# Crystals of space group P4/nmm, formation energy, density and mean nearest-neighbour distance

The formation energy, density and mean nearest-neighbour distance in this table come from LDA calculations in SIESTA 5.4.2 and cover 11 crystals of space group P4/nmm.

\begin{tabular}{lrrr}
\hline
crystal & formation energy (eV/atom) & density (g/cm³) & mean nearest-neighbour distance (Å) \\
\hline
AgMo & 0.413 & 10.7 & 2.6535 \\
Sn2PbO3 & -1.454 & 7.6 & 2.2525 \\
MgO & -2.551 & 2.2 & 1.9735 \\
HfSiS & -1.444 & 8.4 & 2.5567 \\
SnPbTeSe & -0.442 & 7.5 & 3.0088 \\
WMoO6 & -2.399 & 5.7 & 1.8171 \\
HfSiSe & -1.134 & 9.2 & 2.6467 \\
Cd2TeSe & -0.332 & 7.4 & 2.7879 \\
TiCu & -0.147 & 6.9 & 2.5310 \\
HfSiTe & -0.796 & 9.1 & 2.7304 \\
ZnSnO2 & -1.387 & 5.6 & 2.1137 \\
\hline
\end{tabular}

Where the mean nearest-neighbour distance is larger, the formation energy is usually higher too. One exception is SnPbTeSe: its mean nearest-neighbour distance is larger than that of AgMo (3.0088 Å against 2.6535 Å), yet its formation energy is lower (−0.442 eV/atom against 0.413 eV/atom). I find a steady rise in formation energy along HfSiS −1.444 eV/atom, HfSiSe −1.134 eV/atom, HfSiTe −0.796 eV/atom, as one element moves down its group.